Here are the calculated band gap and ionisation energy of 19 films that contain oxygen. Method: PBE, run in VASP.

| crystal | crystal structure | film | band gap (eV) | ionisation energy (eV) |
|---|---|---|---|---|
| SiGeO4(010) | Cc | 4.4 Å | 4.13 | 8.3 |
| SnCO4(100) | I-4 | 7.3 Å | 2.41 | 8.0 |
| ZnSnO3(001) | C2/m | 23.0 Å | 1.55 | 7.7 |
| ZrTiO4(100) | P-42_1m | 9.5 Å | 2.91 | 7.4 |
| ZrO2(100) | Pca2_1 | 13.3 Å | 3.62 | 7.2 |
| HfSn3O8(010) | Cmmm | 10.3 Å | 1.11 | 7.1 |
| HfO2(001) | P2_1/c | 5.2 Å | 4.31 | 7.1 |
| Li2TaNbO6(11-20) | R-3 | 7.8 Å | 2.73 | 6.9 |
| AlGaO3(100) | C2/m | 10.4 Å | 2.56 | 6.9 |
| MgTiO3(11-20) | R-3 | 7.6 Å | 2.77 | 6.8 |
| NbInO4(001) | P2/c | 10.4 Å | 2.54 | 6.7 |
| Si5Se2O8(001) | – | 9 Å, Se at the surface | 2.43 | 6.4 |
| Li2CO3(001) | C2/c | 5.8 Å | 4.93 | 6.0 |
| Gd2O3(0001) | P-3m1 | 11.9 Å | 2.94 | 5.9 |
| MgGeO3(0001) | R-3 | 9.3 Å | 3.64 | 5.8 |
| Mg2Ti3O8(100) | C2/m | 14.6 Å | 2.59 | 5.8 |
| AlInO3(10-10) | P6_3/mmc | 8.5 Å | 1.27 | 5.7 |
| MgBeO2(11-20) | P3m1 | 4.5 Å | 3.26 | 5.5 |
| Mg3Zn2O5(110) | I4/mmm | 8.6 Å | 2.06 | 5.0 |

In band gap, HfSn3O8(010) sits at the bottom with 1.11 eV. Li2CO3(001) sits at the top with 4.93 eV. The band gap and the ionisation energy show no clear relation in this table. The band gap of ZrTiO4(100) is 2.91 eV, close to the 2.94 eV of Gd2O3(0001). Yet the ionisation energy is 7.4 eV for ZrTiO4(100) and 5.9 eV for Gd2O3(0001).